Calculated maximum shift of a host atom and maximum gap near the Fermi level for 13 scandium vacancies are given in the table. The calculations used PBEsol as implemented in the unnamed code.

| crystal | crystal structure | defect | max. shift of a host atom (Å) | max. gap near the Fermi level (eV) |
|---|---|---|---|---|
| ScGaIn2O6 | R3 | Sc vacancy, cell of 39 atoms | 0.27 | 2.158 |
| Sc3InN4 | Cmmm | Sc vacancy (site 1 of 2), cell of 31 atoms | 0.16 | 0.841 |
| Sc6InN7 | C2/m | Sc vacancy (site 1 of 3), cell of 27 atoms | 0.16 | 0.942 |
| Sc2AlGaO6 | Cm | Sc vacancy (6-fold site), cell of 29 atoms | 0.41 | 3.280 |
| LaSc2S4I | P4/mmm | Sc vacancy, cell of 31 atoms | 0.09 | 1.217 |
| Sc3Al2InN6 | P3m1 | Sc vacancy (site 3 of 3), cell of 47 atoms | 0.12 | 0.646 |
| ScInN2 | Pmn2_1 | Sc vacancy, cell of 31 atoms | 0.31 | 0.915 |
| ScPdSb | half-Heusler | Sc vacancy, cell of 23 atoms | 0.04 | 0.412 |
| ScAlN2 | Cm | Sc vacancy (site 3 of 3), cell of 35 atoms | 0.13 | 1.284 |
| ScFeO3 | R32 | Sc vacancy, cell of 39 atoms | 0.35 | 0.450 |
| ScTlS2 | P6_3/mmc | Sc vacancy, +1% biaxial strain in the (0001) plane, cell of 31 atoms | 0.66 | 0.767 |
| Sc3AlGaN5 | Cm | Sc vacancy (site 2 of 3), cell of 29 atoms | 0.16 | 1.323 |
| Sc5InN6 | P2/m | Sc vacancy (site 2 of 3), cell of 23 atoms | 0.14 | 1.070 |

Within this table, knowing the maximum shift of a host atom of a crystal tells one little about its maximum gap near the Fermi level. Of the crystals listed, the Sc vacancy in ScTlS2 has the largest maximum shift of a host atom, at 0.66 Å, while the Sc vacancy in ScPdSb has the smallest, at 0.04 Å. For the 3 crystals that contain oxygen, the maximum shift of a host atom averages 0.34 Å. The remaining crystals average 0.20 Å.